Using SevenNet-l3i5+D3(BJ) in SevenNet, we obtained the defect formation energy, maximum shift of a host atom and outward shift of the neighbours of 8 point defects in crystals that contain barium. The table shows them.

| crystal | crystal structure | defect | defect formation energy (eV) | max. shift of a host atom (Å) | mean outward shift of neighbours (Å) |
|---|---|---|---|---|---|
| BaSrF4 | R-3m | F vacancy (4-fold site), cell of 23 atoms | 6.21 | 0.10 | 0.03 |
| BaPbF6 | R-3m | F vacancy, +1.6% biaxial strain in the (0001) plane, cell of 23 atoms | 2.51 | 0.37 | -0.03 |
| BaZrO3 | cubic perovskite | O vacancy, cell of 39 atoms | 6.38 | 0.08 | 0.05 |
| BaSrTi2O6 | Imm2 | Ti vacancy, cell of 29 atoms | 14.29 | 0.22 | 0.14 |
| Ba2TaAlO6 | P4/mmm | Ta vacancy, cell of 39 atoms | 14.47 | 0.44 | 0.21 |
| BaF2 | fluorite | Ba vacancy, cell of 23 atoms | 12.53 | 0.28 | 0.28 |
| BaClF | P4/nmm | F vacancy, cell of 23 atoms | 5.44 | 0.10 | 0.10 |
| BaPt2S3 | P4_12_12 | Ba vacancy, cell of 23 atoms | 5.70 | 0.32 | -0.01 |

Outward shift of the neighbours and defect formation energy mostly rise together. A larger outward shift of the neighbours usually comes with a higher defect formation energy. The F vacancy in BaClF and the F vacancy in BaSrF4 go against this trend. The outward shift of the neighbours of the F vacancy in BaClF is larger (0.10 Å against 0.03 Å). Yet its defect formation energy is lower: 5.44 eV against 6.21 eV.